### Minimum direct gap, effective electron mass and mean nearest-neighbour distance of crystals of four elements from calculation

Covered here: 7 crystals of four elements, each with its minimum direct gap, effective electron mass and mean nearest-neighbour distance as calculated by PBEsol in VASP 6.6.1.

| crystal | structure | minimum direct gap (eV) | electron mass (mₑ) | mean nearest-neighbour distance (Å) |
|---|---|---|---|---|
| Ba3Si6N2O12 | P-3 | 4.9 | 0.47 | 1.78 |
| Mg2HfSiO6 | Cc | 4.8 | 0.44 | 1.83 |
| HfZn4SiO8 | I-4 | 2.5 | 0.33 | 1.83 |
| MgZn2Be2O5 | Cm | 2.3 | 0.35 | 1.76 |
| ScGa4BN6 | P3m1 | 2.2 | 0.24 | 1.86 |
| Ti2Pt2SiGe | R3m | 1.2 | 0.54 | 2.52 |
| KScPb2S6 | Amm2 | 0.5 | 0.46 | 2.44 |

At 2.52 Å, the mean nearest-neighbour distance of Ti2Pt2SiGe is the largest listed. MgZn2Be2O5 sits at the other end with 1.76 Å. As a rule, though not always, the entries with a larger mean nearest-neighbour distance show a smaller minimum direct gap. Mg2HfSiO6 and MgZn2Be2O5 run against this tendency: Mg2HfSiO6 has the larger mean nearest-neighbour distance of the two (1.83 Å against 1.76 Å), yet its minimum direct gap is larger (4.8 eV against 2.3 eV). Close in mean nearest-neighbour distance, at 1.83 Å and 1.86 Å, the crystals Mg2HfSiO6 and ScGa4BN6 still differ markedly in minimum direct gap, with 4.8 eV and 2.2 eV.